Calculated values of band gap, density and volume per atom across crystals that contain phosphorus

We compute the band gap, density and volume per atom of 9 crystals that contain phosphorus with PBEsol+D3(BJ), using GPAW, and collect the results in the table below. We derive the mean atomic mass from each formula, independently of the calculations.

```
crystal            band gap (eV)  mean atomic mass (u)  density (g/cm³)  volume per atom (Å³)
GaInP2 (P3m1)               0.72                  61.6              4.6                 22.30
Al2In2SbAsP2 (Pm)           0.50                  67.8              4.5                 24.74
Ga4AsP3 (P-43m)             1.19                  55.8              4.5                 20.66
AlGa2InP4 (P-42m)           1.43                  50.6              4.0                 21.15
AlGa2InP4 (P-4m2)           1.33                  50.6              4.0                 21.16
AlGa5P6 (C222)              1.48                  46.8              3.9                 20.11
Al4SbAs2P (Pmm2)            0.56                  51.3              3.7                 23.05
Al2GaAsP2 (I-4m2)           1.37                  43.4              3.5                 20.82
Mg2SiGeP4 (I-4)             1.20                  34.2              2.7                 20.79
```

The band gap and the mean atomic mass run in opposite directions: where the band gap is larger, the mean atomic mass is usually lower. The trend does not hold for AlGa2InP4 (P-42m) and Mg2SiGeP4. Although the band gap of AlGa2InP4 (P-42m) is larger (1.43 eV against 1.20 eV), its mean atomic mass is higher (50.6 u against 34.2 u). AlGa5P6 has the largest band gap in the table (1.48 eV), and Al2In2SbAsP2 has the smallest band gap (0.50 eV).